Calculations with PBE in VASP gave the volume per atom and density of 10 crystals that contain cadmium, which are collected in this table. Unlike the other columns, the mean atomic mass followed directly from the chemical formula.

\begin{tabular}{lrrr}
\hline
crystal & volume per atom (Å³) & mean atomic mass (u) & density (g/cm³) \\
\hline
Cd3I2 (P-6m2) & 52.9 & 118.2 & 3.7 \\
Cd2Te (R-3m) & 29.5 & 117.5 & 6.6 \\
BaCd3Se4 (P-6m2) & 28.5 & 98.8 & 5.8 \\
Cd2Se3 (P3m1) & 32.7 & 92.3 & 4.7 \\
Ba2CdB2 (Cmmm) & 42.8 & 81.7 & 3.2 \\
Sc2Cd (cubic Laves) & 24.1 & 67.4 & 4.6 \\
Cr3Cd (Cu3Au type) & 13.6 & 67.1 & 8.2 \\
MgCd3O4 (Pm-3m) & 12.9 & 53.2 & 6.9 \\
CdS5 (I4/m) & 22.8 & 45.5 & 3.3 \\
Mg4CdS3 (P-3m1) & 19.8 & 38.2 & 3.2 \\
\hline
\end{tabular}

Where the volume per atom was larger, the mean atomic mass was usually higher too. One counterexample was Ba2CdB2, whose volume per atom of 42.8 Å³ was larger than that of Cd2Te, at 29.5 Å³. Its mean atomic mass, 81.7 u, was nevertheless lower than the 117.5 u found for Cd2Te. The values for CdS5 and Cr3Cd did not follow the tendency either. The volume per atom was 22.8 Å³ for CdS5 and 13.6 Å³ for Cr3Cd, so it was larger for CdS5, and yet the mean atomic mass of CdS5, at 45.5 u, was lower than the 67.1 u of Cr3Cd. The largest volume per atom in the table, 52.9 Å³, was found for Cd3I2. The smallest, 12.9 Å³, was found for MgCd3O4.